## Table of elastic constant C11 and lattice thermal conductivity at 300 K for crystals that contain aluminium

Below are 14 crystals that contain aluminium with their elastic constant C11 and lattice thermal conductivity at 300 K. All values were calculated with PET-OMat-S+D3(BJ) using UPET.

```
crystal	structure	C11 (GPa)	lattice thermal conductivity at 300 K (W/(m K))
AlSb	zinc blende	79	42.3
AlInAs2	P-4m2	113	20.4
AlAs	zinc blende	108	76.2
AlGaIn2As4	P-4m2	109	15.6
Al2GaP2N	I-4m2	210	29.7
AlN	rock salt	422	71.3
AlAgHg2Te4	I-42m	55	0.6
Al2Ga4Sb3As3	P3m1	108	16.4
Al3As2P	P3m1	141	50.1
AlGaIn2Sb4	P-4m2	78	9.4
ScAlIn2N4	R3m	364	6.7
AlGaIn2P4	P-4m2	132	35.1
Al4Sb2AsP	I-42m	96	29.6
NbAlO4	I-4m2	352	12.0
```

The highest lattice thermal conductivity at 300 K in the table belongs to AlAs, at 76.2 W/(m K), and the lowest lattice thermal conductivity at 300 K belongs to AlAgHg2Te4, at 0.6 W/(m K). There is no clear connection between the elastic constant C11 and the lattice thermal conductivity at 300 K for these crystals. Not all of these crystals are necessarily possible to make. Calculations of this kind can't tell, and some of them exist only on paper.